For 15 point defects in crystals that contain silicon, the maximum shift of a host atom and maximum gap near the Fermi level were calculated with PBEsol using the unnamed code. The results are given below.

```
crystal       crystal structure                                                                                              defect  max. shift of a host atom (Å)  max. gap near the Fermi level (eV)
Si3Ge5Sn2                    C2                                                                   Ge interstitial, cell of 31 atoms                           0.30                               0.325
CdSiSnO5                   C2/c                                                                 Si-on-Sn antisite, cell of 48 atoms                           0.27                               2.057
Si5GeN8                     I-4                                                                    H interstitial, cell of 57 atoms                           0.11                               3.417
SiC                      P6_3mc                                                          Si vacancy (site 3 of 3), cell of 47 atoms                           0.31                               0.512
ZnCdSi2O6                    R3                                                                   Si interstitial, cell of 41 atoms                           0.53                               1.337
Si2C3                       R3m                                                           C vacancy (site 3 of 6), cell of 39 atoms                           0.54                               0.558
SiGeO4                   Pmn2_1                                                                 Si-on-Ge antisite, cell of 48 atoms                           0.09                               2.957
Si3SnO8                    Immm                                                           O vacancy (site 2 of 3), cell of 47 atoms                           0.30                               2.412
YScSiO5                      C2                                                                    Y interstitial, cell of 33 atoms                           1.02                               3.697
SiGe5N8                      Pm                                                          Ge vacancy (site 4 of 5), cell of 27 atoms                           0.29                               1.625
Mg4Si2GeSnN8                 P1                                                   Ge-on-Si antisite (site 1 of 2), cell of 32 atoms                           0.11                               2.742
Tl2SiF6                   Fm-3m                                                                         F vacancy, cell of 35 atoms                           0.13                               3.606
Si3GeO8                      C2                                                           O vacancy (site 3 of 4), cell of 23 atoms                           0.81                               4.544
SiGe                     P2_1/m  Si-on-Ge antisite (next to 1 Ge and 3 Si), +2% biaxial strain in the (001) plane, cell of 64 atoms                           0.04                               0.291
K2SiF6                    Fm-3m                                                                    H interstitial, cell of 37 atoms                           0.01                               3.874
```

The maximum shift of a host atom ranges from 0.01 Å for the H interstitial in K2SiF6 to 1.02 Å for the Y interstitial in YScSiO5. No consistent relation between the maximum gap near the Fermi level and the maximum shift of a host atom is apparent here. For the 6 crystals that contain oxygen, the mean maximum shift of a host atom is 0.50 Å. For the remaining crystals it is 0.20 Å.